**Calculated density and volume per atom of crystals of space group P6/mmm that contain cobalt**

To get a feel for how such data can be read, we start from a table of 8 crystals of space group P6/mmm that contain cobalt. Their density and volume per atom were calculated with r2SCAN in GPAW 26.7.0. A note on the mass column. No calculation is needed for it. It comes from the chemical formula alone.

```
crystal   mean atomic mass (u)  density (g/cm³)  volume per atom (Å³)
CoPb                    133.07           12.178                  18.1
CoSn                     88.82            8.870                  16.6
MgCo6Sn6                 83.86            8.818                  15.8
TaCo6Ge6                 74.64            9.794                  12.7
MgCo6Ge6                 62.59            8.116                  12.8
KZn9Co2                  62.12            5.949                  17.3
ZrCo6Si6                 47.18            6.601                  11.9
MgCo6Si6                 42.03            5.958                  11.7
```

In this set, CoPb has the largest volume per atom: 18.1 Å³. MgCo6Si6 lies at the other end, with 11.7 Å³. Now compare volume per atom and mean atomic mass. Crystals with a larger volume per atom mostly have a higher mean atomic mass as well. This is a tendency, not a strict rule.

The trend does not hold for every pair. Compare KZn9Co2 with MgCo6Sn6. The volume per atom of KZn9Co2 is 17.3 Å³, that of MgCo6Sn6 is 15.8 Å³. But the mean atomic mass of KZn9Co2 is lower, at 62.12 u against 83.86 u. The values MgCo6Si6 11.7 Å³, MgCo6Ge6 12.8 Å³, MgCo6Sn6 15.8 Å³ form a clean series. Only one element changes, from group member to group member. The volume per atom goes up at every step.